Comparing point defects in crystals that contain aluminium by distance to the site's neighbours, change in volume per atom and density of states near the Fermi level

For 12 point defects in crystals that contain aluminium, the table gives the distance to the site's neighbours, change in volume per atom and density of states near the Fermi level as calculated with HSE06. The calculations were run in the unnamed plane-wave code.

| crystal | crystal structure | defect | mean distance to neighbours (Å) | change in volume (%) | DOS within 0.4 eV of the Fermi level (states/eV per atom) |
|---|---|---|---|---|---|
| Ti2AlN | P6_3/mmc | P-doped, cell of 32 atoms | 2.240 | 3.6 | 0.33 |
| AlCo | CsCl type | Ni-doped, cell of 32 atoms | 2.450 | 0.4 | 0.29 |
| Al2Cu | I4/mcm | 12.5% Ir | 2.552 | 0.7 | 0.29 |
| Al3Cu2 | P-3m1 | In-doped, cell of 30 atoms | 2.615 | 1.9 | 0.22 |
| Al2Pt | antifluorite | Ga-doped, cell of 48 atoms | 2.640 | 0.4 | 0.31 |
| MnAl12 | Im-3 | Fe-doped, cell of 52 atoms | 2.650 | −0.1 | 0.23 |
| AlPt3 | Cu3Au type | Ga-doped, cell of 32 atoms | 2.759 | 0.2 | 0.49 |
| TiAl3 | I4/mmm | 12.5% V | 2.775 | −1.0 | 0.28 |
| Al3Ni2 | P-3m1 | Pb-doped, cell of 30 atoms | 2.784 | 2.3 | 0.21 |
| TiAl | P4/mmm | Ta-doped, cell of 32 atoms | 2.835 | 0.1 | 0.58 |
| Ti3AlC | Pm-3m | In-doped, cell of 35 atoms | 2.991 | 0.6 | 0.45 |
| Nb2AlC | P6_3/mmc | 25% Cd | 3.099 | 2.7 | 0.32 |

The two ends of the change in volume per atom column are P-doped Ti2AlN, whose value of 3.6 % is the largest, and TiAl3 with 12.5% V, whose value of −1.0 % is the smallest. Knowing the change in volume per atom of a crystal in this set says little about its distance to the site's neighbours.